### Calculated mean nearest-neighbour distance and surface energy of films with (110) faces

The table lists the mean nearest-neighbour distance and surface energy of 9 films with (110) faces, as calculated with PET-OMAD-S+D3(BJ) in UPET.

| crystal | crystal structure | film | mean nearest-neighbour distance (Å) | surface energy (J/m²) |
|---|---|---|---|---|
| AlP(110) | zinc blende | 5.8 Å | 2.3269 | 1.34 |
| BP(110) | zinc blende | 11.2 Å | 1.9186 | 2.71 |
| GaCuSe2(110) | I-42d | 7.9 Å | 2.3388 | 0.68 |
| TiO2(110) | rutile | 6.6 Å | 1.8411 | 0.83 |
| MgO(110) | rock salt | 4.5 Å | 2.0537 | 2.96 |
| YSc2N3(110) | I4/mmm | 4.6 Å | 2.1563 | 1.65 |
| HfC(110) | zinc blende | 8.9 Å | 2.1147 | 2.43 |
| GaAlSb2(110) | I-42d | 13.0 Å | 2.6221 | 0.82 |
| ZnSnAs2(110) | I-42d | 4.1 Å | 2.4671 | 0.79 |

The surface energy is highest for MgO(110) and lowest for GaCuSe2(110), with values of 2.96 J/m² and 0.68 J/m² respectively. Where the mean nearest-neighbour distance is larger, the surface energy is usually lower. An exception is seen for HfC(110) and TiO2(110): HfC(110) has the larger mean nearest-neighbour distance of the two (2.1147 Å against 1.8411 Å), yet its surface energy is higher (2.43 J/m² against 0.83 J/m²).